# Formation energy, shear modulus and Poisson's ratio for a set of crystals that contain sulfur

Calculations with PBE+D3(BJ) in VASP give the formation energy, shear modulus and Poisson's ratio of the 7 crystals that contain sulfur listed here.

| crystal | structure | formation energy (eV/atom) | shear modulus (GPa) | Poisson's ratio |
|---|---|---|---|---|
| TaSeS | P6_3mc | -0.9901 | 28 | 0.2811 |
| Ga2SeS | P6_3mc | -0.6287 | 20 | 0.2403 |
| YBiS2O | P4/nmm | -1.8548 | 32 | 0.3052 |
| GeS2 | P4_2/nmc | -0.3986 | 19 | 0.2586 |
| Mg2SiSe6S | R3 | -0.5333 | 19 | 0.2360 |
| SnS2 | I-42d | -0.4160 | 12 | 0.2475 |
| TiMoS4 | P-6m2 | -1.1214 | 32 | 0.2640 |

Of the crystals in the table, GeS2 has the highest formation energy at -0.3986 eV/atom, and YBiS2O has the lowest, at -1.8548 eV/atom. Crystals with a higher shear modulus tend to have a lower formation energy. GeS2 and SnS2 go against this tendency. The shear modulus of GeS2 is higher (19 GPa against 12 GPa), while its formation energy is higher: -0.3986 eV/atom against -0.4160 eV/atom.